### On the distance to the site's neighbours, change in volume per atom and substitution energy of point defects in crystals that contain zinc

Calculations with GPAW at the PBEsol level furnish the distance to the site's neighbours, change in volume per atom and substitution energy of the 7 point defects in crystals that contain zinc collected in the following table.

| crystal | crystal structure | defect | mean distance to neighbours (Å) | change in volume (%) | substitution energy (eV) |
|---|---|---|---|---|---|
| ZnCdSeS | P3m1 | Cl-doped, cell of 36 atoms | 2.6578 | 0.70 | 0.32 |
| ZnTe | wurtzite | Bi-doped, cell of 36 atoms | 2.6347 | 0.29 | 1.87 |
| ZnCd3Se4 | P-43m | Ag-doped, cell of 32 atoms | 2.5784 | 0.69 | 1.83 |
| Li2ZnCl4 | spinel | S-doped, cell of 28 atoms | 2.5034 | 0.18 | 2.88 |
| Cu2ZnSnS4 | I-42m | Zr-doped, cell of 32 atoms | 2.4156 | 2.84 | −0.64 |
| ZnGeP2 | P-4m2 | S-doped, cell of 32 atoms | 2.4113 | 0.83 | −0.06 |
| K4ZnAsP | R3m | Al-doped, cell of 28 atoms | 2.2633 | 1.90 | 0.92 |

The change in volume per atom is largest for Zr-doped Cu2ZnSnS4, with 2.84 %, and smallest for S-doped Li2ZnCl4, with 0.18 %. The substitution energy and the change in volume per atom broadly move in opposite directions: where the one is higher, the other is usually smaller. Compare Al-doped K4ZnAsP with Cl-doped ZnCdSeS. With 0.92 eV against 0.32 eV, Al-doped K4ZnAsP has a higher substitution energy, yet its change in volume per atom of 1.90 % is larger than the 0.70 % of Cl-doped ZnCdSeS.